The table below lists the elastic constant C12, elastic constant C11 and band gap of 7 crystals of space group P4mm that contain oxygen, calculated with PBE+D3(BJ) in VASP 6.6.1.

\begin{tabular}{lrrr}
\hline
crystal & C12 (GPa) & C11 (GPa) & band gap (eV) \\
\hline
CuSnO2 & 86.9 & 140.40 & 0.0 \\
GaCuO2 & 121.4 & 102.76 & 0.0 \\
TlSbO2 & 76.8 & 99.23 & 1.1 \\
Bi2IBrO2 & 48.8 & 109.58 & 1.6 \\
MgPbO2 & 93.8 & 120.34 & 1.7 \\
LuScI2O2 & 34.0 & 151.69 & 2.1 \\
LuScBr2O2 & 41.9 & 161.88 & 3.5 \\
\hline
\end{tabular}

In most cases, the crystals with the larger band gap showed the lower elastic constant C12. An exception to this was found in MgPbO2 compared with TlSbO2: 1.7 eV against 1.1 eV for the band gap, which is larger for MgPbO2, but 93.8 GPa against 76.8 GPa for the elastic constant C12, which is higher for MgPbO2.